## Table of effective electron mass and volume per atom for crystals that contain oxygen

Here we look at 15 crystals that contain oxygen. The table shows their effective electron mass and volume per atom. We calculated these values with PBEsol, using the unnamed plane-wave code.

| crystal | structure | electron mass (mₑ) | volume per atom (Å³) |
|---|---|---|---|
| MgZn2Cd2O5 | Cm | 0.11 | 13.3 |
| LuGaIn2O6 | P-6m2 | 0.21 | 12.8 |
| Al2Cd3SnO8 | Cm | 0.22 | 12.2 |
| SiGe3N4O2 | P1 | 0.38 | 13.3 |
| KNbO3 | P4mm | 0.39 | 12.8 |
| La3Ti2N3O4 | I-4m2 | 0.43 | 13.0 |
| SiGeO4 | P-6m2 | 0.52 | 18.9 |
| BaMg3Nb2Al2O12 | I4mm | 0.53 | 12.5 |
| CsO | Immm | 0.57 | 25.3 |
| Al4SnPbO8 | Pm | 0.85 | 14.1 |
| SrTiAl2O6 | P4/mmm | 0.88 | 9.8 |
| NbBiO4 | I4_1/a | 0.97 | 13.2 |
| NbAlO4 | Pbcn | 0.97 | 10.0 |
| Nb2O5 | C2/c | 1.20 | 12.0 |
| LaNbO4 | Pmc2_1 | 1.97 | 13.6 |

Does the volume per atom depend on the effective electron mass here? The table gives no clear sign of it. Which crystal has the largest effective electron mass? The answer is LaNbO4, with 1.97 mₑ. The smallest effective electron mass is found for MgZn2Cd2O5, with 0.11 mₑ.

A calculation does not prove that a crystal can be made. Some of these crystals exist only on paper.